## Calculated maximum gap near the Fermi level and change in volume per atom of arsenic-doped crystals

We report the maximum gap near the Fermi level and change in volume per atom of 8 arsenic-doped crystals, calculated at the GFN1-xTB level with tblite 0.8.0.

```
crystal   crystal structure                                                                defect  max. gap near the Fermi level (eV)  change in volume (%)
Si3Ge2                  R3m                                            As-doped, cell of 40 atoms                               0.211                -0.069
Si3Ge6Sn                 Cm                                            As-doped, cell of 30 atoms                               0.217                -0.117
Si3Ge5                 P3m1                                            As-doped, cell of 32 atoms                               0.226                -0.486
Si4Ge5Sn                 Cm                                            As-doped, cell of 30 atoms                               0.377                -0.813
Mo4Se5S3               P3m1                                            As-doped, cell of 36 atoms                               0.391                -1.776
WMoSeS3                P3m1                                            As-doped, cell of 24 atoms                               0.909                -1.843
Si4SnC5               I-4m2                                            As-doped, cell of 50 atoms                               1.786                 2.253
SiC                wurtzite  As-doped, +1.5% biaxial strain in the (0001) plane, cell of 36 atoms                               2.032                 1.825
```

As-doped Si4SnC5 shows the largest change in volume per atom of the set (2.253 %). At the other end lies As-doped WMoSeS3, with -1.843 %. Within this set, the change in volume per atom shows no evident dependence on the maximum gap near the Fermi level.